For 16 crystals of space group I-4, the formation energy, minimum direct gap and volume per atom were calculated with HSE06, using VASP, and the results are collected in the table. The column of mean atomic mass comes from the formula, not from the calculations.

<table>
<tr><th>crystal</th><th>mean atomic mass (u)</th><th>formation energy (eV/atom)</th><th>minimum direct gap (eV)</th><th>volume per atom (Å³)</th></tr>
<tr><td>Al4SeC2S</td><td>30.4</td><td>-0.61</td><td>2.295</td><td>15.759</td></tr>
<tr><td>LiCdAgSiSe4</td><td>71.4</td><td>-0.71</td><td>2.292</td><td>24.875</td></tr>
<tr><td>SiSnPb2P4</td><td>85.6</td><td>0.07</td><td>0.779</td><td>24.799</td></tr>
<tr><td>MgCu2GeSe4</td><td>67.5</td><td>-0.63</td><td>1.423</td><td>22.875</td></tr>
<tr><td>AlGaAu2Se4</td><td>100.8</td><td>-0.52</td><td>0.762</td><td>24.403</td></tr>
<tr><td>Cu2HgSnSe4</td><td>95.3</td><td>-0.39</td><td>0.428</td><td>24.961</td></tr>
<tr><td>MgGaInTe4</td><td>102.7</td><td>-0.61</td><td>2.115</td><td>34.010</td></tr>
<tr><td>CdCuAgSiSe4</td><td>78.5</td><td>-0.50</td><td>1.425</td><td>24.221</td></tr>
<tr><td>AlGaAg2Se4</td><td>78.5</td><td>-0.68</td><td>1.893</td><td>24.924</td></tr>
<tr><td>MgHgGe2As4</td><td>83.7</td><td>-0.20</td><td>0.669</td><td>24.937</td></tr>
<tr><td>GaAgHg2Te4</td><td>136.1</td><td>-0.33</td><td>0.459</td><td>32.987</td></tr>
<tr><td>ZnAgSbO4</td><td>51.3</td><td>-1.05</td><td>2.368</td><td>16.972</td></tr>
<tr><td>InCdAgSiSe4</td><td>84.9</td><td>-0.31</td><td>1.721</td><td>28.952</td></tr>
<tr><td>Mg2SiSnAs4</td><td>61.9</td><td>-0.41</td><td>1.911</td><td>25.398</td></tr>
<tr><td>SnSiO4</td><td>35.1</td><td>-2.17</td><td>5.433</td><td>18.444</td></tr>
<tr><td>AlAu2BSe4</td><td>93.5</td><td>-0.30</td><td>1.331</td><td>21.434</td></tr>
</table>

No crystal here exceeds SiSnPb2P4 in formation energy, which reaches 0.07 eV/atom, and none falls below SnSiO4, which comes to -2.17 eV/atom. The formation energy and the minimum direct gap move mostly in opposite directions: a higher formation energy usually goes with a smaller minimum direct gap. The tendency does not hold for InCdAgSiSe4 compared with AlGaAu2Se4. With -0.31 eV/atom its formation energy is higher than the -0.52 eV/atom of AlGaAu2Se4, while its minimum direct gap of 1.721 eV is larger than 0.762 eV. Likewise, the formation energy of SiSnPb2P4 is higher than that of Cu2HgSnSe4, with 0.07 eV/atom against -0.39 eV/atom, while the minimum direct gap of SiSnPb2P4 is larger, at 0.779 eV against 0.428 eV.